## Screening results: work function, density of states near the Fermi level and mean nearest-neighbour distance for films that contain antimony

The table below lists the work function, density of states near the Fermi level and mean nearest-neighbour distance of 11 films that contain antimony, all calculated with PBE in the unnamed plane-wave code.

```
crystal           crystal structure                     film  work function (eV)  DOS within 0.2 eV of the Fermi level (states/eV per atom)  mean nearest-neighbour distance (Å)
Ag3Sb(100)                     Pmmn                    9.8 Å                4.36                                                        0.2                               2.9432
AlBSb2(11-20)                   R3m                    6.1 Å                4.06                                                        0.3                               2.2618
Cu3Sb(100)                        –   9 Å, Cu at the surface                4.33                                                        0.3                               2.5908
NaCu4Sb2(11-20)                R-3m                    4.3 Å                4.18                                                        0.4                               2.6120
InPd6Sn2Sb3(100)                  –   8 Å, Sn at the surface                4.37                                                        0.4                               2.7169
CaMgSb4(010)                      –   9 Å, Mg at the surface                4.19                                                        0.4                               2.9670
PtSb2(10-10)                  P-3m1                   10.4 Å                4.43                                                        0.5                               2.6542
InPd2Sb(100)                      –   8 Å, In at the surface                4.41                                                        0.5                               2.7097
CrSb2(010)                     Pnnm                   13.8 Å                4.65                                                        0.6                               2.7305
Mn2AlSb(100)                      –  10 Å, Sb at the surface                4.26                                                        0.7                               2.5575
CaSb2(010)                   P2_1/m                    6.4 Å                3.98                                                        0.9                               3.0912
```

Among these crystals, CrSb2(010) has the largest work function, at 4.65 eV, while CaSb2(010) has the smallest work function, at 3.98 eV. We see no clear connection between the work function and the density of states near the Fermi level across these crystals.